**Calculated effective hole mass, effective electron mass and band gap for crystals of three elements**

For 10 crystals of three elements, the effective hole mass, effective electron mass and band gap were calculated with r2SCAN using Quantum ESPRESSO 7.5, and the results are collected in the table below. Structural relaxation was carried out separately, with PBEsol, before the present calculations were run. Of the quantities tabulated, only the mean atomic mass is obtained from the formula rather than calculated.

```
crystal,structure,hole mass (mₑ),electron mass (mₑ),mean atomic mass (u),band gap (eV)
NaBrO3,P2_13,6.346,2.1,30.2,4.91
NaLiS2,P3m1,1.367,0.5,23.5,1.52
CaTiO3,R3m,1.234,0.9,27.2,2.89
SrICl,half-Heusler,0.904,0.6,83.3,4.83
RbLi3I4,Pm-3m,0.805,0.3,76.7,4.18
NaAg3I4,P-43m,0.611,0.2,106.8,2.25
CrCuS2,R-3m,0.590,0.7,44.9,1.18
NaCaP,P-62m,0.532,0.3,31.3,1.74
B2PN,P3m1,0.303,0.4,16.7,0.51
MgHg3S4,Pm,0.202,0.1,94.3,0.50
```

As a rule, though not without exceptions, the crystals with a larger effective hole mass are also those with a larger effective electron mass. NaAg3I4 and B2PN illustrate an exception: the effective hole mass of NaAg3I4 (0.611 mₑ) is larger than that of B2PN (0.303 mₑ), but the effective electron mass of NaAg3I4 (0.2 mₑ) is smaller than that of B2PN (0.4 mₑ). Another exception is found in NaLiS2 and CrCuS2. Although NaLiS2 has the larger effective hole mass, at 1.367 mₑ compared with 0.590 mₑ, its effective electron mass is smaller, being 0.5 mₑ against 0.7 mₑ for CrCuS2. In terms of effective electron mass, NaBrO3 (2.1 mₑ) and MgHg3S4 (0.1 mₑ) mark the two ends of the range.